We calculated the work function and surface energy of 9 films with (110) faces with LDA, using SIESTA 5.4.2, and collected the results in the table.

| crystal | crystal structure | film | work function (eV) | surface energy (J/m²) |
|---|---|---|---|---|
| AuPd(110) | P4/mmm | 6.0 Å | 5.8 | 2.03 |
| NbC(110) | zinc blende | 8.6 Å | 4.0 | 2.43 |
| AuSn4(110) | Ccce | 11.4 Å | 4.3 | 0.74 |
| Ti2Ag(110) | I4/mmm | 12.1 Å | 3.6 | 2.33 |
| Cu2AuSn3(110) | C2/m | 8.2 Å | 4.5 | 1.16 |
| Al2PtRh(110) | P4/mmm | 4.4 Å | 5.0 | 1.88 |
| Li2InPd(110) | F-43m | 6.7 Å | 3.7 | 1.16 |
| AlCo(110) | CsCl type | 5.9 Å | 4.9 | 2.75 |
| MnPtSb(110) | half-Heusler | 11.0 Å | 4.7 | 1.44 |

The surface energy ranges from 0.74 J/m² for AuSn4(110) up to 2.75 J/m² for AlCo(110). Knowing the work function of a crystal here tells you little about its surface energy. Take the 3 crystals that contain gold. Their mean surface energy is 1.31 J/m², against 2.00 J/m² for the others.